Calculations with PBEsol in Elk were carried out for 6 crystals that contain aluminium. The table lists the resulting band gap and effective electron mass. The crystal structures had been relaxed with r2SCAN beforehand. No calculation was needed for the mean atomic mass, which followed from the formula.

```
crystal      structure  mean atomic mass (u)  band gap (eV)  electron mass (mₑ)
La2AlInO6          R-3                 51.56            4.1               0.647
AlN        zinc blende                 20.49            3.2               0.366
InAlSb2           P3m1                 96.33            0.3               0.031
Al2SbAs            R3m                 62.66            0.4               0.093
GaAlN2           P-4m2                 31.18            2.8               0.254
AlInP2            P3m1                 50.94            1.4               0.349
```

A larger effective electron mass mostly went together with a larger band gap. AlInP2 and GaAlN2 went against this trend. AlInP2 had the larger effective electron mass of the two (0.349 mₑ against 0.254 mₑ), yet its band gap was smaller: 1.4 eV against 2.8 eV. The largest effective electron mass in the table belonged to La2AlInO6, at 0.647 mₑ, and the smallest to InAlSb2, at 0.031 mₑ.